This table collects PBEsol results for the work function and mean nearest-neighbour distance of 16 films that contain germanium. I performed the calculations with GPAW.

```json
[
  {"crystal": "TiNbGe2(010)", "crystal structure": "Cmmm", "film": "9.4 Å", "work function (eV)": 3.83, "mean nearest-neighbour distance (Å)": 2.607},
  {"crystal": "CaNi2Ge2(100)", "crystal structure": "I4/mmm", "film": "6.1 Å", "work function (eV)": 3.90, "mean nearest-neighbour distance (Å)": 2.424},
  {"crystal": "GeSn(100)", "crystal structure": "C2/m", "film": "8.1 Å", "work function (eV)": 4.13, "mean nearest-neighbour distance (Å)": 2.660},
  {"crystal": "Si3GeSn6C2(010)", "crystal structure": "–", "film": "8 Å, C at the surface", "work function (eV)": 4.21, "mean nearest-neighbour distance (Å)": 2.227},
  {"crystal": "Hf2NiPtGe2(11-20)", "crystal structure": "R3m", "film": "6.3 Å", "work function (eV)": 4.31, "mean nearest-neighbour distance (Å)": 2.472},
  {"crystal": "Ti2Pt2SiGe(11-20)", "crystal structure": "R3m", "film": "6.2 Å", "work function (eV)": 4.32, "mean nearest-neighbour distance (Å)": 2.472},
  {"crystal": "TiNiSiGe(100)", "crystal structure": "Pmn2_1", "film": "5.7 Å", "work function (eV)": 4.48, "mean nearest-neighbour distance (Å)": 2.448},
  {"crystal": "WSiGe(110)", "crystal structure": "I4mm", "film": "4.6 Å", "work function (eV)": 4.56, "mean nearest-neighbour distance (Å)": 2.530},
  {"crystal": "PdGe(010)", "crystal structure": "Pnma", "film": "7.1 Å", "work function (eV)": 4.59, "mean nearest-neighbour distance (Å)": 2.455},
  {"crystal": "CoGe(001)", "crystal structure": "P2_13", "film": "4.6 Å", "work function (eV)": 4.63, "mean nearest-neighbour distance (Å)": 2.321},
  {"crystal": "TiSiGe(110)", "crystal structure": "F222", "film": "6.3 Å", "work function (eV)": 4.67, "mean nearest-neighbour distance (Å)": 2.456},
  {"crystal": "PtGe2(010)", "crystal structure": "Pnnm", "film": "9.3 Å", "work function (eV)": 4.71, "mean nearest-neighbour distance (Å)": 2.476},
  {"crystal": "CoNiSiGe(110)", "crystal structure": "Pmm2", "film": "6.7 Å", "work function (eV)": 4.80, "mean nearest-neighbour distance (Å)": 2.320},
  {"crystal": "GeSn2As3(110)", "crystal structure": "–", "film": "12 Å, Ge at the surface", "work function (eV)": 4.81, "mean nearest-neighbour distance (Å)": 2.685},
  {"crystal": "NbWGe4(110)", "crystal structure": "C2/m", "film": "12.4 Å", "work function (eV)": 4.85, "mean nearest-neighbour distance (Å)": 2.657},
  {"crystal": "MgGeSb2(11-20)", "crystal structure": "P3m1", "film": "6.6 Å", "work function (eV)": 4.87, "mean nearest-neighbour distance (Å)": 2.646}
]
```

GeSn2As3(110) shows the largest mean nearest-neighbour distance in the table, 2.685 Å, while Si3GeSn6C2(010) shows the smallest, 2.227 Å. I find no clear relation between the mean nearest-neighbour distance and the work function in this set.